For 8 crystals that contain yttrium, the band gaps were calculated with SCAN. The calculations were performed with GPAW, and the results are collected in the table. Prior to these calculations, all structures had been relaxed with PBEsol. Unlike the other columns, the mean atomic mass is not obtained from the calculations but from the formula of each crystal.

| crystal | structure | mean atomic mass (u) | band gap (eV) |
|---|---|---|---|
| Y2AlGaO6 | R-3 | 37 | 5.633 |
| YAl2Si2 | P-3m1 | 40 | 0.000 |
| YAl2SiGe | P3m1 | 49 | 0.000 |
| YN | rock salt | 51 | 0.543 |
| Y2CuS4 | I4/mmm | 53 | 0.000 |
| Y2InN3 | P-3m1 | 56 | 1.723 |
| YS | rock salt | 60 | 0.000 |
| YZnAgP2 | P3m1 | 65 | 0.569 |

The band gap does not follow the mean atomic mass in any clear way for these crystals.